# Calculated density of states near the Fermi level, density and lattice parameter a of crystals of space group Pm-3m that contain oxygen

For 6 crystals of space group Pm-3m that contain oxygen, the density of states near the Fermi level, density and lattice parameter a were calculated with SCAN using VASP 6.6.1, and the results are collected in the following table.

```
crystal  DOS within 0.2 eV of the Fermi level (states/eV per atom)  density (g/cm³)  a (Å)
Ba3ZnO                                                         0.9            5.073   5.45
Sr3ZnO                                                         0.9            4.193   5.15
Ca3ZnO                                                         0.6            3.023   4.80
NbO                                                            0.3            7.109   4.24
TaO                                                            0.3           13.288   4.20
Cr3GaO                                                         0.7            7.338   3.80
```

Of all the entries, Ba3ZnO reaches the largest lattice parameter a and Cr3GaO the smallest lattice parameter a, at 5.45 Å and 3.80 Å respectively. Where the density is higher, the lattice parameter a is mostly smaller.

For Ba3ZnO and Ca3ZnO the tendency does not hold. With 5.073 g/cm³, the density of Ba3ZnO is higher than the 3.023 g/cm³ of Ca3ZnO, yet its lattice parameter a, 5.45 Å, is larger than 4.80 Å. A mean lattice parameter a of 5.13 Å is found for the 3 crystals that contain zinc, compared with 4.08 Å for the others.